### Calculated minimum optical phonon frequency and band gap of crystals that contain sulfur

In this round I calculated minimum optical phonon frequency and band gap for 9 crystals that contain sulfur using VASP with AM05, and I list the values here.

\begin{tabular}{lrrr}
\hline
crystal & structure & min. optical phonon at Γ (cm⁻¹) & band gap (eV) \\
\hline
AgGaS2 & I-42d & 36.20 & 1.03 \\
GeS2 & I-42d & 86.93 & 2.56 \\
CdS & wurtzite & 46.81 & 1.19 \\
Au2S & Pn-3m & 24.11 & 2.06 \\
BaS2 & C2/c & 66.58 & 1.57 \\
MgS & NiAs type & 171.78 & 3.39 \\
Be4S3O & P-43m & 239.36 & 2.40 \\
NiS & NiAs type & 98.20 & 0.00 \\
HfSiS & P4/nmm & 101.20 & 0.00 \\
\hline
\end{tabular}

In this table, the band gap and the minimum optical phonon frequency show no clear connection. Band gaps calculated with AM05 are usually smaller than measured ones.